# Films with (001) faces, calculated work function and net spin moment per atom

The following table gives work function and net spin moment per atom for 9 films with (001) faces. These are calculated values, obtained with VASP at the PBEsol level.

```
crystal        crystal structure                     film  work function (eV)  net moment per atom (μB)
Ti3O5(001)                  Cmcm                   14.9 Å               3.219                      0.00
MgMnGe(001)               P4/nmm                   12.9 Å               3.569                      0.64
Mg3Ni2O5(001)                  –  10 Å, Ni at the surface               4.639                      0.33
VO2(001)                P4_2/mnm                    7.0 Å               4.710                      0.20
Co3Ni2Pt(001)           I4_1/amd                   15.8 Å               4.793                      1.17
FeNi2(001)                  P2/m                    6.0 Å               5.092                      1.39
CoRh(001)                   P2/m                   18.9 Å               5.116                      1.04
FeCo4Ru(001)                   –   8 Å, Ru at the surface               5.202                      1.46
Co5Ni(001)                  P2/m                   18.0 Å               5.232                      1.47
```

On the whole, crystals with a larger work function also have a larger net spin moment per atom. Compare VO2(001) with MgMnGe(001): work function 4.710 eV against 3.569 eV, net spin moment per atom 0.20 μB against 0.64 μB. Here the larger work function comes with a smaller net spin moment per atom, contrary to the tendency. Co5Ni(001) shows the largest work function in the table, at 5.232 eV, whilst Ti3O5(001) shows the smallest, at 3.219 eV. Splitting the table, the 4 crystals that contain cobalt give a mean work function of 5.086 eV and the others 4.246 eV.